This page collects calculated minimum optical phonon frequency and density for 10 crystals of space group R3m. The calculations used PBE+D3(BJ) as implemented in CP2K 2026.2.

\begin{tabular}{lrr}
\hline
crystal & min. optical phonon at Γ (cm⁻¹) & density (g/cm³) \\
\hline
Cd2BiCl & 12 & 5.6 \\
CdSnBiP & 35 & 6.3 \\
Ga2AsP & 70 & 4.7 \\
Zn2BiBr & -70 & 5.6 \\
Al2PN & 153 & 2.8 \\
GeSnP2 & 53 & 4.0 \\
CdHgS2 & 27 & 6.1 \\
GaInP2 & 87 & 4.4 \\
Ga2In2Sb3As & 31 & 5.5 \\
Al2AsP & 89 & 3.1 \\
\hline
\end{tabular}

Crystals with a higher minimum optical phonon frequency mostly have a lower density. Compare CdSnBiP and Cd2BiCl: the minimum optical phonon frequency of CdSnBiP is higher (35 cm⁻¹ against 12 cm⁻¹), while its density of 6.3 g/cm³ is higher than the 5.6 g/cm³ of Cd2BiCl.

Phonon frequencies below zero are imaginary frequencies written with a minus sign. Any such value means this form of the structure is unstable.